For 10 crystals that contain silver the calculated density of states near the Fermi level and volume per atom are given below. The calculations used PBE and were run in VASP 6.6.1.

```
crystal	structure	DOS within 0.2 eV of the Fermi level (states/eV per atom)	volume per atom (Å³)
Nb3Ag	Cu3Au type	1.3	18.09
AgTe	zinc blende	0.9	31.70
Ag2O	CdI2 type	0.7	14.67
Al3CoAg	R3m	0.7	15.31
GaCoAgSb	Pmn2_1	0.6	17.54
InCuAgPt	Pmmm	0.4	16.60
ScAgSe2	P4/mmm	0.3	21.57
Al3NiAg2	P4/mmm	0.3	15.10
YAgAs2	P4/nmm	0.3	20.68
Na2NbAgO4	P-6m2	0.2	14.98
```

Sorting by density of states near the Fermi level does not bring the volumes per atom into any recognisable order. Of all entries, AgTe shows the largest volume per atom (31.70 Å³) and Ag2O the smallest (14.67 Å³).